# Table of volume per atom, bulk modulus and transverse speed of sound for crystals that contain lead

For 17 crystals that contain lead, I computed the volume per atom, bulk modulus and transverse speed of sound with UPET at the PET-OMAD-S level, and the results are collected in the following table.

| crystal | structure | volume per atom (Å³) | bulk modulus (GPa) | transverse speed of sound (km/s) |
|---|---|---|---|---|
| Ba3PbO | Pm-3m | 32.0 | 38 | 1.907 |
| Cd2Pb2TeSe2S | Pm | 26.0 | 46 | 1.378 |
| Ge5SnPb4 | I-4 | 31.0 | 43 | 1.443 |
| Si3Ge3Pb2 | Cm | 25.4 | 56 | 2.182 |
| Si4GePbN8 | R3m | 9.7 | 241 | 4.976 |
| GeSn2Pb2 | Imm2 | 34.8 | 37 | 1.442 |
| Pb10SeS9 | C2/m | 26.0 | 53 | 1.790 |
| SrPb | Cmcm | 35.4 | 27 | 1.515 |
| Si3Pb | Fmm2 | 25.6 | 59 | 2.314 |
| Mg4GePb | P4/mmm | 23.9 | 42 | 2.616 |
| KPb3 | R-3m | 32.1 | 18 | 1.022 |
| GePb2C | P-4m2 | 24.5 | 57 | 1.515 |
| Si5Sn2Pb | Cmm2 | 25.4 | 61 | 2.373 |
| PbCl2 | Pnma | 25.6 | 25 | 1.252 |
| AuRhPb4 | I422 | 23.4 | 74 | 1.200 |
| ZnWPb2O6 | Fm-3m | 12.7 | 148 | 2.167 |
| WPb2 | P6_222 | 21.7 | 111 | 1.600 |

A larger volume per atom usually goes with a lower bulk modulus in this table. The tendency does not hold for Si3Pb and Mg4GePb. The volume per atom is 25.6 Å³ for Si3Pb and 23.9 Å³ for Mg4GePb, so it is larger for Si3Pb, whereas the bulk modulus of Si3Pb (59 GPa) is higher than that of Mg4GePb (42 GPa). Of the crystals in the table, Si4GePbN8 has the highest bulk modulus (241 GPa) and KPb3 the lowest (18 GPa).